Comparison of crystals that contain strontium by mean nearest-neighbour distance, density and formation energy

Below are the mean nearest-neighbour distance, density and formation energy of 13 crystals that contain strontium, obtained from PBE calculations in Quantum ESPRESSO. The mean atomic mass is not a calculated result but follows directly from the chemical formula.

| crystal | structure | mean atomic mass (u) | mean nearest-neighbour distance (Å) | density (g/cm³) | formation energy (eV/atom) |
|---|---|---|---|---|---|
| Sr2SiCO6 | R32 | 31.13 | 1.6532 | 3.275 | -2.462 |
| SrAlSi | P-6m2 | 47.56 | 2.7819 | 3.168 | -0.401 |
| SrCaZrTiO6 | P4/n | 36.28 | 2.0937 | 4.708 | -3.194 |
| SrMg2 | P6_3/mmc | 45.41 | 3.3507 | 2.408 | -0.101 |
| SrLiB3S6 | Cc | 29.03 | 1.9804 | 2.212 | -0.916 |
| SrSn2PbO6 | Amm2 | 62.82 | 2.1761 | 7.469 | -1.771 |
| SrLiTiH6 | F-43m | 16.50 | 1.9700 | 2.186 | -0.196 |
| SrYCuAgO5 | P4mm | 47.55 | 2.1445 | 5.740 | -1.662 |
| SrLiN | P4_2/mmc | 36.19 | 2.1904 | 3.298 | -0.515 |
| Sr2CuO3 | Immm | 47.80 | 2.1496 | 5.337 | -2.082 |
| SrAg2 | Imma | 101.12 | 3.0027 | 6.387 | -0.312 |
| BaNaSrClO6 | F-43m | 37.94 | 1.9974 | 4.891 | -1.209 |
| BaSrRu2O6 | Amm2 | 52.31 | 2.1328 | 6.684 | -1.697 |

- Ordered by mean atomic mass, the crystals fall roughly into the same order of density.
- One departure from this trend concerns SrAlSi and SrCaZrTiO6. Although the mean atomic mass of SrAlSi is higher (47.56 u versus 36.28 u), its density is lower (3.168 g/cm³ versus 4.708 g/cm³).
- SrAlSi has the heavier atoms, yet its density is below that of SrCaZrTiO6. The cause is the volume per atom, 24.932 Å³ against 12.795 Å³, which enters the density as the denominator under the mean atomic mass.
- The mean atomic mass is 47.56 u for SrAlSi and 47.80 u for Sr2CuO3, nearly equal, whereas the density is clearly different at 3.168 g/cm³ and 5.337 g/cm³ respectively.